The table below lists mean nearest-neighbour distance and surface energy for 12 films with (11-20) faces that contain arsenic. All values were calculated with PBE in VASP.

| crystal | crystal structure | film | mean nearest-neighbour distance (Å) | surface energy (J/m²) |
|---|---|---|---|---|
| NiAs(11-20) | NiAs type | 5.5 Å | 2.3508 | 0.998 |
| Al4GaSbAs4(11-20) | R3m | 4.1 Å | 2.4457 | 0.483 |
| Al3Sb2As(11-20) | P3m1 | 6.4 Å | 2.5801 | 0.575 |
| In5Sb2As2P(11-20) | R3m | 6.7 Å | 2.6985 | 0.411 |
| Ta2AsP(11-20) | P-6m2 | 8.4 Å | 2.5231 | 2.201 |
| AlInSbAs(11-20) | R3m | 7.9 Å | 2.6725 | 0.237 |
| TaNbAsP(11-20) | P3m1 | 6.7 Å | 2.5056 | 2.126 |
| Al5AsP4(11-20) | R3m | 5.9 Å | 2.3644 | 0.896 |
| Al3Ga2As5(11-20) | R3m | 4.1 Å | 2.4205 | 0.513 |
| Al2BiAs(11-20) | R3m | 6.4 Å | 2.5531 | 0.462 |
| Al3GaSb3As(11-20) | R3m | 4.3 Å | 2.5628 | 0.421 |
| In5As3P2(11-20) | R3m | 8.6 Å | 2.5986 | 0.473 |

Crystals with a larger mean nearest-neighbour distance mostly have a lower surface energy. Ta2AsP(11-20) and Al5AsP4(11-20) do not fit. With 2.5231 Å against 2.3644 Å, Ta2AsP(11-20) has the larger mean nearest-neighbour distance. Its surface energy, 2.201 J/m², is nonetheless higher than that of Al5AsP4(11-20), 0.896 J/m². In5Sb2As2P(11-20) has the largest mean nearest-neighbour distance in the table, at 2.6985 Å. NiAs(11-20) has the smallest, at 2.3508 Å.